### Crystals of two elements and their net spin moments per atom

This table presents the net spin moments per atom of 12 crystals of two elements. The values were computed with r2SCAN using VASP. The atomic positions and cell shapes had been optimized beforehand with PBE. The column for mean atomic mass follows from the formula of each crystal and does not depend on the calculations.

\begin{tabular}{lrr}
\hline
crystal & net moment per atom (μB) & mean atomic mass (u) \\
\hline
FeSn2 (I4/mcm) & 0.000 & 98 \\
CoF3 (R-3c) & 1.000 & 29 \\
CoMo3 (P4/mmm) & 0.619 & 87 \\
Ni3Pt (Fm-3m) & 0.616 & 93 \\
Fe3Pt (Cu3Au type) & 2.319 & 91 \\
CoIr (P4mm) & 1.111 & 126 \\
Mn3Sn (P6\_3/mmc) & 2.303 & 71 \\
Fe4Pt (R-3m) & 2.418 & 84 \\
TmN (rock salt) & 0.997 & 91 \\
Ni3Pt2 (I4/mmm) & 0.576 & 113 \\
SrV2 (P4\_332) & 0.743 & 63 \\
CeB6 (Pm-3m) & 0.131 & 29 \\
\hline
\end{tabular}

The net spin moment per atom ranges from 0.000 μB for FeSn2 to 2.418 μB for Fe4Pt. Knowing the net spin moment per atom of a crystal in the table gives little indication of its mean atomic mass. Although the net spin moment per atom of CoF3 (1.000 μB) is close to that of TmN (0.997 μB), the two differ markedly in mean atomic mass, with 29 u and 91 u.